Computed densities of states near the Fermi level of crystals that contain sulfur

For 10 crystals that contain sulfur, the table gives the densities of states near the Fermi level that FLEUR yields at the LDA (VWN) level. A relaxation with PBEsol precedes these calculations and fixes the structures. Unlike the other columns, the mean atomic mass depends only on the formula.

```
crystal	DOS within 0.2 eV of the Fermi level (states/eV per atom)	mean atomic mass (u)
Hg2TeS (R3m)	0.09	140.21
CdPbS2 (P4/mmm)	0.15	95.93
Nb2CS (P6_3/mmc)	0.42	57.47
Sn3Se2S (P-3m1)	0.43	91.02
Pd3Bi2S2 (R-3m)	0.45	114.48
VSnS4 (Cmmm)	0.47	49.65
Sr2CeWS6 (P4/mmm)	0.50	69.16
NiCuSe2S2 (P2/m)	0.54	57.38
TiCuS2 (P-3m1)	0.61	43.88
TiAgS2 (P-3m1)	0.63	54.96
```

The density of states near the Fermi level ranges from 0.09 states/eV per atom for Hg2TeS to 0.63 states/eV per atom for TiAgS2. Crystals with a higher density of states near the Fermi level mostly have a lower mean atomic mass. Pd3Bi2S2 and Nb2CS run against this tendency: Pd3Bi2S2 has the higher density of states near the Fermi level of the two (0.45 states/eV per atom against 0.42 states/eV per atom), yet its mean atomic mass, 114.48 u, is higher than that of Nb2CS, 57.47 u.